# Crystals that contain oxygen: density, band gap and mean nearest-neighbour distance

This table contains calculated values of density, band gap and mean nearest-neighbour distance for 11 crystals that contain oxygen. The calculations used r2SCAN and were carried out in VASP 6.6.1.

| crystal | density (g/cm³) | band gap (eV) | mean nearest-neighbour distance (Å) |
|---|---|---|---|
| FeH2SO5 (C2/c) | 3.1 | 1.127 | 1.37 |
| LaInO (P4/nmm) | 6.3 | 0.000 | 2.63 |
| Ca3ZnO (Pm-3m) | 3.0 | 0.000 | 2.61 |
| Zr3Nb2O10 (C2/m) | 6.4 | 0.000 | 2.17 |
| Ga4TeSeO4 (Cmmm) | 6.4 | 0.000 | 2.23 |
| NbVBi2O8 (I-4m2) | 6.3 | 2.959 | 1.88 |
| Ba6GeO8 (Fm-3m) | 5.6 | 1.074 | 2.36 |
| NbRhO4 (I4_1md) | 6.4 | 1.199 | 1.96 |
| ZnO (R3m) | 5.7 | 1.184 | 1.98 |
| Ba2ScTaO6 (Amm2) | 7.0 | 1.873 | 2.15 |
| TiNb2WO8 (Pm) | 6.7 | 0.000 | 1.98 |

A close match in mean nearest-neighbour distance between Zr3Nb2O10 and Ba2ScTaO6 (2.17 Å, 2.15 Å) is accompanied by a clear difference in band gap (0.000 eV, 1.873 eV). On the whole, band gap decreases as mean nearest-neighbour distance increases. Entries with a larger mean nearest-neighbour distance mostly show a smaller band gap. Ba6GeO8 and TiNb2WO8 deviate from this tendency. Ba6GeO8 has the larger mean nearest-neighbour distance of the two (2.36 Å against 1.98 Å), yet its band gap is larger than that of TiNb2WO8 (1.074 eV against 0.000 eV).